Maximum shift of a host atom and maximum gap near the Fermi level in point defects in crystals that contain nitrogen, calculated values

PBEsol calculations in VASP supply the maximum shift of a host atom and maximum gap near the Fermi level for the 7 point defects in crystals that contain nitrogen of this table.

\begin{tabular}{lrrrr}
\hline
crystal & crystal structure & defect & max. shift of a host atom (Å) & max. gap near the Fermi level (eV) \\
\hline
AlBN2 & P3m1 & H interstitial, cell of 37 atoms & 1.379 & 2.34 \\
Si3N4 & P31c & N interstitial, cell of 29 atoms & 0.986 & 2.53 \\
GaAl3N4 & Pmn2\_1 & Al vacancy (site 2 of 3), cell of 31 atoms & 0.807 & 2.53 \\
Si3Ge3N8 & Imm2 & Si vacancy (6-fold site), cell of 27 atoms & 0.665 & 1.76 \\
Ga2InN3 & I-4m2 & Cu interstitial, +2\% biaxial strain in the (001) plane, cell of 31 atoms & 0.136 & 0.30 \\
MgSiN2 & Pna2\_1 & N vacancy (site 2 of 2), cell of 31 atoms & 0.113 & 2.11 \\
YScAlInN4 & P2/m & Y-on-Sc antisite, cell of 32 atoms & 0.078 & 1.38 \\
\hline
\end{tabular}

Where the maximum shift of a host atom is larger, the maximum gap near the Fermi level is usually larger as well. Compared with the Al vacancy in GaAl3N4, the H interstitial in AlBN2 has the larger maximum shift of a host atom (1.379 Å against 0.807 Å) and still the smaller maximum gap near the Fermi level (2.34 eV against 2.53 eV).